**Films with (11-20) faces: surface energy and mean nearest-neighbour distance**

The table covers 14 films with (11-20) faces. Each row gives the surface energy and mean nearest-neighbour distance as calculated with PET-OMAD-S in UPET 0.3.1.

```
crystal          crystal structure    film  surface energy (J/m²)  mean nearest-neighbour distance (Å)
AlN(11-20)                wurtzite   4.7 Å                  2.429                                1.829
TaCrC2(11-20)                P-6m2   3.6 Å                  2.184                                1.960
TaNbC2(11-20)                P-6m2   9.2 Å                  2.297                                2.073
TaWC(11-20)                   P3m1   4.6 Å                  3.548                                2.080
Al2B3As5(11-20)                R3m   7.2 Å                  0.733                                2.123
HfC(11-20)                  P6_3mc   9.4 Å                  2.007                                2.147
MoP(11-20)                 WC type   4.9 Å                  2.487                                2.386
ZnCdSe2(11-20)                P3m1   8.4 Å                  0.277                                2.450
S(11-20)                     Pm-3m  12.5 Å                  0.275                                2.453
MgSe(11-20)               wurtzite   6.3 Å                  0.475                                2.516
CuBi(11-20)              NiAs type   6.5 Å                  0.719                                2.630
NaBiS2(11-20)                 R-3m  12.2 Å                  0.484                                2.663
InAuTe2(11-20)                 R3m   6.9 Å                  0.212                                2.710
CsLuS2(11-20)             P6_3/mmc   3.9 Å                  0.288                                2.776
```

The surface energy and the mean nearest-neighbour distance tend to move in opposite directions in this table. The trend breaks for MoP(11-20) and TaCrC2(11-20). Although MoP(11-20) has the higher surface energy of the two (2.487 J/m² and 2.184 J/m²), its mean nearest-neighbour distance is larger, at 2.386 Å against 1.960 Å. The same happens with CuBi(11-20) and ZnCdSe2(11-20). Although CuBi(11-20) has the higher surface energy, 0.719 J/m² against 0.277 J/m², its mean nearest-neighbour distance of 2.630 Å is larger than that of ZnCdSe2(11-20), which is 2.450 Å.